### Calculated Poisson's ratio, elastic constant C13, Debye temperature and shear modulus of crystals that contain arsenic

We look at 8 crystals that contain arsenic in this table. The columns hold the Poisson's ratio, elastic constant C13, Debye temperature and shear modulus. Every value was calculated with the unnamed code using PBEsol.

```
crystal      structure  Poisson's ratio  C13 (GPa)  elastic Debye temperature (K)  shear modulus (GPa)
Ga6AsN5           P31m             0.26       78.5                         533.84                 86.5
LaFe2As2        I4/mmm             0.27       96.2                         365.12                 63.3
Ga3AsPN           P3m1             0.29       51.3                         374.69                 44.3
Ga2InAs3        P6_3mc             0.27       30.6                         286.58                 34.2
KLi2AsO4         I-42m             0.26       34.4                         455.03                 32.6
AlIn5Sb3As3       P3m1             0.30       28.8                         220.69                 23.3
SrCa2As2         P-3m1             0.27       28.6                         264.42                 21.7
In7Sb6As           R3m             0.30       25.8                         198.02                 21.0
```

There is a trend here. As the shear modulus goes up, the elastic constant C13 tends to go up too. Expect some exceptions. Here is a case that breaks the rule. Ga6AsN5 has a shear modulus of 86.5 GPa, LaFe2As2 one of 63.3 GPa. So the shear modulus is higher for Ga6AsN5. Its elastic constant C13 is 78.5 GPa, though, and that is lower than 96.2 GPa for LaFe2As2. Start with the extremes. Ga6AsN5 has the highest shear modulus in the table, at 86.5 GPa. In7Sb6As has the lowest, at 21.0 GPa.